## Computed volume per atom and density of crystals of space group I4/mmm

I ran PBE+D3(BJ) calculations in the unnamed plane-wave code for 12 crystals of space group I4/mmm, and the table gives the volume per atom and density that came out of them. The column for mean atomic mass needs no calculation. It follows from the formula of each crystal.

| crystal | volume per atom (Å³) | mean atomic mass (u) | density (g/cm³) |
|---|---|---|---|
| Cu | 11.36 | 63.5 | 9.3 |
| Al | 15.79 | 27.0 | 2.8 |
| Ga3Sb | 20.87 | 82.7 | 6.6 |
| In | 26.09 | 114.8 | 7.3 |
| Sn | 26.52 | 118.7 | 7.4 |
| PbSe | 28.85 | 143.1 | 8.2 |
| Tl | 29.25 | 204.4 | 11.6 |
| Pb | 30.45 | 207.2 | 11.3 |
| Na | 33.94 | 23.0 | 1.1 |
| RbSi2 | 36.43 | 47.2 | 2.2 |
| Rb2As | 36.64 | 82.0 | 3.7 |
| Rb | 85.95 | 85.5 | 1.7 |

I find the highest density for Tl, 11.6 g/cm³, and the lowest for Na, 1.1 g/cm³. A higher density usually goes with a higher mean atomic mass here. Compare Cu with In. Although Cu has the higher density, 9.3 g/cm³ against 7.3 g/cm³, its mean atomic mass of 63.5 u is lower than that of In, 114.8 u. In is the less dense of the two although its atoms are heavier. The reason is that they take up more room, 26.09 Å³ per atom against 11.36 Å³ for Cu. A further exception is Al. Its density is higher than that of Rb (2.8 g/cm³ against 1.7 g/cm³), yet its mean atomic mass is lower (27.0 u against 85.5 u). I find Rb less dense than Al even though its atoms are heavier. Each atom occupies 85.95 Å³, against 15.79 Å³ in Al, and this outweighs the extra mass. Of the crystals in the table, 3 contain rubidium. Their mean density is 2.5 g/cm³, while the others average 7.3 g/cm³.